# Crystals of space group R3m that contain germanium and their calculated density of states near the Fermi level and density

Listed here are 11 crystals of space group R3m that contain germanium together with their density of states near the Fermi level and density, which were computed with PBE using CP2K.

| crystal | DOS within 0.2 eV of the Fermi level (states/eV per atom) | density (g/cm³) |
|---|---|---|
| Si7Ge2Pb | 0.098 | 4.0 |
| Mo4Ge3Sn | 0.733 | 8.2 |
| TiNbGeC | 0.587 | 6.6 |
| CaSiGe | 0.182 | 3.3 |
| Si5Ge4C | 0.068 | 3.7 |
| Li2MgGe2Pb | 0.206 | 4.6 |
| Ge3SnPb4 | 0.183 | 6.9 |
| Ta2Si3Ge3C2 | 0.503 | 7.1 |
| ZrSi3Ge3C | 0.317 | 4.4 |
| Zn2Ge2C3 | 0.161 | 5.8 |
| Ge3N2 | 0.249 | 5.8 |

In general, a higher density of states near the Fermi level goes along with a higher density in this set. The tendency does not hold for every pair. ZrSi3Ge3C has the higher density of states near the Fermi level (0.317 states/eV per atom against 0.183 states/eV per atom for Ge3SnPb4), yet its density of 4.4 g/cm³ is lower than that of Ge3SnPb4, at 6.9 g/cm³. Another case of this kind is found in CaSiGe and Si7Ge2Pb. At 0.182 states/eV per atom, the density of states near the Fermi level of CaSiGe is higher than the 0.098 states/eV per atom of Si7Ge2Pb, but the density of CaSiGe, 3.3 g/cm³, is lower than the 4.0 g/cm³ of Si7Ge2Pb. The 3 crystals that contain lead have a mean density of states near the Fermi level of 0.162 states/eV per atom, while the remaining ones average 0.350 states/eV per atom.